## The lattice parameter a, formation energy and band gap of crystals with the half-Heusler structure that contain phosphorus

For this report, the lattice parameter a, formation energy and band gap of 9 crystals with the half-Heusler structure that contain phosphorus were calculated with PBEsol using Quantum ESPRESSO 7.5, and the results are collected in the following table.

```
crystal  a (Å)  formation energy (eV/atom)  band gap (eV)
VNiP     5.378                       -0.35          0.000
ZrCoP    5.639                       -1.06          1.296
LiZnP    5.666                       -0.55          1.144
NbRuP    5.786                       -0.60          0.175
TaRuP    5.793                       -0.54          0.494
ScPdP    5.924                       -1.08          0.616
LiMgP    5.969                       -0.77          1.405
LiHgP    6.061                       -0.33          0.000
NaSrP    6.976                       -0.80          1.563
```

In most cases, the crystals with a higher formation energy are the ones whose band gap is smaller, so the two properties tend to change in opposite directions. When LiMgP and ScPdP are compared, the tendency is reversed: LiMgP has the higher formation energy, -0.77 eV/atom against -1.08 eV/atom, yet its band gap is larger, 1.405 eV against 0.616 eV.

Band gaps calculated with PBEsol are usually smaller than the measured ones.